**Table of band gap and surface energy for films that contain boron**

The table lists the band gap and surface energy of 7 films that contain boron. All values were calculated with LDA in the unnamed plane-wave code.

```
crystal           crystal structure    film  band gap (eV)  surface energy (J/m²)
BP(11-20)                  wurtzite   6.3 Å           1.23                  2.008
WB(110)                    I4_1/amd   5.5 Å           0.00                  3.100
Co2MoB4(001)                   Immm  18.5 Å           0.00                  2.859
BN(110)                 zinc blende  11.5 Å           2.39                  3.477
Al2InBSb4(11-20)                R3m   8.4 Å           0.56                  0.477
Fe3CoB2(110)                   Fmm2   3.5 Å           0.00                  3.353
YB6(111)                      Pm-3m   4.7 Å           0.00                  1.868
```

No consistent relation between the surface energy and the band gap appears in this set. BN(110) has the highest surface energy in the table, 3.477 J/m². Al2InBSb4(11-20) has the lowest surface energy, 0.477 J/m².